# Density of states near the Fermi level and maximum atomic spin moment for a set of point defects in crystals that contain cobalt

The table lists the density of states near the Fermi level and maximum atomic spin moment of 6 point defects in crystals that contain cobalt, calculated with HSE06 in the unnamed code. The calculations used crystal structures relaxed with PBEsol.

```
crystal	crystal structure	defect	DOS within 0.4 eV of the Fermi level (states/eV per atom)	max. spin moment of an atom (μB)
CoSi	CsCl type	In-doped, cell of 32 atoms	0.14	1.1
TaAlCo2	Heusler	Hg-doped, cell of 32 atoms	0.27	1.3
Co	fcc	Si-doped, cell of 27 atoms	0.37	1.9
TaCo2	cubic Laves	W-doped, cell of 24 atoms	0.74	1.9
Co3Rh	Cu3Au type	Au-doped, cell of 32 atoms	0.39	2.2
MnAlCo2	Heusler	Ir-doped, cell of 32 atoms	0.40	3.5
```

There is a tendency for the maximum atomic spin moment to be larger in crystals whose density of states near the Fermi level is higher. W-doped TaCo2 has a higher density of states near the Fermi level than Au-doped Co3Rh (0.74 states/eV per atom against 0.39 states/eV per atom), but its maximum atomic spin moment is smaller (1.9 μB against 2.2 μB). Of all crystals in the table, Ir-doped MnAlCo2 has the largest maximum atomic spin moment, at 3.5 μB. In-doped CoSi has the smallest, at 1.1 μB.